**Formation energy and maximum zone-centre phonon frequency without LO shift results for crystals that contain niobium**

The table below lists the formation energy and maximum zone-centre phonon frequency without LO shift of 14 crystals that contain niobium, calculated with MACE-MPA-0 in MACE.

```
crystal     structure  formation energy (eV/atom)  max. phonon at Γ, no LO shift (cm⁻¹)
TiNbCo6         P-6m2                     -0.1765                                   248
NbMoCN            R3m                     -0.4646                                   455
TiNbO4         P2_1/c                     -2.8775                                   575
Ti3Nb3C4         P3m1                     -0.5557                                   624
NbSnPb2S6      P4/mmm                     -0.3215                                   374
HfNbO4           P2_1                     -3.0981                                   633
NbRuO4          I-4m2                     -1.8570                                   486
Sr2NbPbO6        P4mm                     -2.4334                                   759
Li2Nb2PbO7     I4/mmm                     -2.4023                                   762
LiNbS3            R3c                     -0.8831                                   415
TiNbAl6          C2/m                     -0.4193                                   351
Ta3Nb3In2        Pmm2                      0.0630                                    96
HfNbSn2O8       P-4m2                     -2.3949                                   662
LaNbAl2O7        Cmcm                     -3.0321                                   845
```

LaNbAl2O7 came out with the highest maximum zone-centre phonon frequency without LO shift, 845 cm⁻¹. At the other end, Ta3Nb3In2 gave 96 cm⁻¹. Crystals with a higher maximum zone-centre phonon frequency without LO shift generally had a lower formation energy.

The trend did not hold for Li2Nb2PbO7 compared with HfNbO4. Although Li2Nb2PbO7 had the higher maximum zone-centre phonon frequency without LO shift (762 cm⁻¹ versus 633 cm⁻¹), its formation energy (-2.4023 eV/atom) was higher than that of HfNbO4 (-3.0981 eV/atom). The tendency likewise did not hold for HfNbSn2O8 and TiNbO4. The maximum zone-centre phonon frequency without LO shift of HfNbSn2O8 was higher at 662 cm⁻¹, compared with 575 cm⁻¹ for TiNbO4, while its formation energy was higher, at -2.3949 eV/atom compared with -2.8775 eV/atom. Of the entries, 7 contain oxygen. Their mean maximum zone-centre phonon frequency without LO shift was 675 cm⁻¹, against 366 cm⁻¹ for the others. These calculations did not establish whether every crystal listed could be made. Some of them existed only on paper.